This table holds density of states near the Fermi level and net spin moment per atom for 13 crystals that contain germanium. The values come from WC calculations run in FLEUR MaX-R8.1. The crystal structures had been relaxed with PBEsol before these calculations.

```
crystal             DOS within 0.2 eV of the Fermi level (states/eV per atom)  net moment per atom (μB)
Fe3Ge (P6_3/mmc)                                                        0.703                      1.54
Mn3Ge (Cu3Au type)                                                      1.107                      1.25
Mn2ZnNi4Ge (C2/m)                                                       0.478                      0.99
Mn3ZnGe2 (P6/mmm)                                                       0.985                      0.75
Mn3MoGe4 (R3)                                                           0.720                      0.74
FeGe (P6/mmm)                                                           0.752                      0.64
MnAlGe (P4/nmm)                                                         0.516                      0.59
YCrGe3 (P6_3/mmc)                                                       0.351                      0.26
LaCrGe3 (P6_3/mmc)                                                      0.345                      0.25
Co2SiGe (P4/mmm)                                                        0.572                      0.20
Co5Si3Ge2 (C2/m)                                                        0.556                      0.18
CoPdGe (P4/nmm)                                                         0.981                      0.15
Co3MoGe4 (R3)                                                           0.817                      0.09
```

Of all entries, Mn3Ge has the highest density of states near the Fermi level (1.107 states/eV per atom) and LaCrGe3 the lowest density of states near the Fermi level (0.345 states/eV per atom). For these crystals, the density of states near the Fermi level and the net spin moment per atom show no evident connection. A close match in density of states near the Fermi level does not mean a close net spin moment per atom: Mn3ZnGe2 (0.985 states/eV per atom, 0.75 μB) and CoPdGe (0.981 states/eV per atom, 0.15 μB) show this.